Calculated volume per atom and density of crystals of space group P4/mmm that contain sulfur

The following 13 crystals of space group P4/mmm that contain sulfur are shown with volume per atom and density. The calculations used r2SCAN and were run in VASP. The mean atomic mass needs no calculation. The formula alone fixes it.

```
crystal     mean atomic mass (u)  volume per atom (Å³)  density (g/cm³)
Mg3Cu2P2S                     37                  15.9             3.85
MgZn3P2S                      45                  18.6             4.01
WMoS6                         59                  25.3             3.87
PbSnS2                        98                  25.7             6.31
CsCu4S3                       60                  18.9             5.32
RbCu4S3                       54                  18.0             5.04
SnPbSO2                       78                  16.9             7.68
CdSnPb2S4                     97                  24.6             6.53
SnPb3S4                      109                  26.2             6.88
Na2Mg3P2S                     27                  18.9             2.34
SnPb3Te2S2                   132                  30.6             7.18
KCu4S3                        49                  17.3             4.68
MgPbS2                        74                  22.8             5.38
```

In general, the higher the mean atomic mass, the larger the volume per atom. SnPbSO2 and Na2Mg3P2S go against this. The mean atomic mass of SnPbSO2 is higher, 78 u against 27 u. Yet its volume per atom is smaller, 16.9 Å³ against 18.9 Å³. For mean atomic mass, WMoS6 and CsCu4S3 are close, at 59 u and 60 u. For volume per atom they are far apart, at 25.3 Å³ and 18.9 Å³.